Crystals that contain phosphorus compared by band gap and volume per atom

For 7 crystals that contain phosphorus, the band gap and volume per atom were calculated in VASP at the revPBE+D3(BJ) level and are listed below. The mean atomic mass is not a calculated result. It follows directly from the formula.

```
crystal             band gap (eV)  mean atomic mass (u)  volume per atom (Å³)
Cu3SbP (P-6m2)              0.000                    69                  17.9
Al4AsP3 (P-43m)             1.255                    34                  20.5
AlGaAsP (R3m)               1.398                    51                  21.1
AlInAsP (R3m)               1.428                    62                  23.8
Al3GaIn2As3P3 (Cm)          1.469                    58                  22.8
AlP (zinc blende)           1.587                    29                  19.9
AlP (wurtzite)              1.975                    29                  19.9
```

Mean atomic mass and volume per atom do not appear to be related in any clear way here. Splitting the table, the 4 crystals that contain arsenic average 22.1 Å³ in volume per atom, while the remaining ones average 19.2 Å³. Calculations of this kind do not show whether all of these crystals can be made, and some exist only on paper.